**Table of minimum direct gaps for crystals that contain rubidium**

Calculated minimum direct gaps of 13 crystals that contain rubidium. Method LDA (VWN), program FLEUR MaX-R8.1. The structures used had been relaxed with PBEsol. Unlike the other columns, mean atomic mass follows directly from the formula. Whether each of these crystals can be made is not shown by such calculations, and some are known only on paper.

| crystal | structure | mean atomic mass (u) | minimum direct gap (eV) |
|---|---|---|---|
| Rb3I2Br | P4/mmm | 98.35 | 3.3 |
| RbLaSe2 | R-3m | 95.58 | 2.4 |
| RbBiS2 | R-3m | 89.64 | 1.6 |
| RbLaS2 | R-3m | 72.12 | 2.6 |
| Rb2O | antifluorite | 62.31 | 2.1 |
| RbCl | CsCl type | 60.46 | 4.8 |
| RbYS2 | R-3m | 59.62 | 2.7 |
| RbKSn2O3 | R-3m | 58.57 | 0.9 |
| RbMg2AsSe | I-4m2 | 57.59 | 0.6 |
| RbF | rock salt | 52.23 | 5.5 |
| Rb2Ca2BrCl5 | Cmmm | 50.82 | 4.4 |
| RbKO | P4/nmm | 46.85 | 1.4 |
| RbH | rock salt | 43.24 | 2.5 |

No clear link between minimum direct gap and mean atomic mass appears here. Minimum direct gap ranges from 0.6 eV for RbMg2AsSe to 5.5 eV for RbF.